For 8 crystals of space group P6_3/mmc that contain copper, the table shows mean nearest-neighbour distance, density and formation energy. These are results of PET-OMat-S calculations run in UPET 0.3.1. Mean atomic mass is taken from the formula rather than calculated.

```
crystal,mean nearest-neighbour distance (Å),density (g/cm³),mean atomic mass (u),formation energy (eV/atom)
Al3Cu,2.71,3.9,36,0.01
CuMoN2,2.13,7.8,47,0.05
CaCuAs,2.66,4.9,60,-0.81
NiCu3,2.52,9.0,62,0.02
CuWN2,2.14,11.3,69,0.06
CaCuSb,2.82,5.3,75,-0.66
Cu2Sn3,2.67,7.6,97,-0.01
CuAu2,2.65,15.7,152,-0.01
```

A larger mean nearest-neighbour distance tends to go with a lower formation energy, though not in every case. Al3Cu and CaCuAs are an exception. The mean nearest-neighbour distance of Al3Cu, 2.71 Å, exceeds that of CaCuAs, 2.66 Å, yet the formation energy of Al3Cu is higher: 0.01 eV/atom against -0.81 eV/atom. At the top of the range in formation energy stands CuWN2, with 0.06 eV/atom. At the bottom stands CaCuAs, with -0.81 eV/atom.